Below are the electron affinity, minimum direct gap and ionisation energy of 8 films with (10-10) faces. All values come from revTPSS calculations run in VASP. Before these calculations, all structures were relaxed with PBEsol.

| crystal | crystal structure | film | electron affinity (eV) | minimum direct gap (eV) | ionisation energy (eV) |
|---|---|---|---|---|---|
| HgS(10-10) | P6_3mc | 7.2 Å | 4.6 | 0.5 | 5.1 |
| CdS(10-10) | wurtzite | 14.3 Å | 4.4 | 1.6 | 5.9 |
| Cd3Te2S(10-10) | – | 12 Å, S at the surface | 4.2 | 1.3 | 5.5 |
| CdTe(10-10) | – | 12 Å, Te at the surface | 3.8 | 1.5 | 5.3 |
| ZnBe3Cd2Te3Se3(10-10) | P31m | 12.2 Å | 3.5 | 2.0 | 5.5 |
| AlN(10-10) | wurtzite | 13.5 Å | 2.8 | 3.0 | 5.7 |
| GeC(10-10) | wurtzite | 14.0 Å, H-capped | 1.9 | 2.4 | 4.4 |
| BeO(10-10) | wurtzite | 9.3 Å | 1.2 | 6.0 | 7.1 |

There is a tendency for a larger minimum direct gap to come with a smaller electron affinity, with some exceptions. For CdS(10-10) against Cd3Te2S(10-10) it works the other way: the larger minimum direct gap belongs to CdS(10-10) (1.6 eV against 1.3 eV), but the electron affinity of CdS(10-10) is larger (4.4 eV against 4.2 eV). If we take only the 3 crystals that contain sulfur, the mean minimum direct gap is 1.1 eV. For the rest it is 3.0 eV.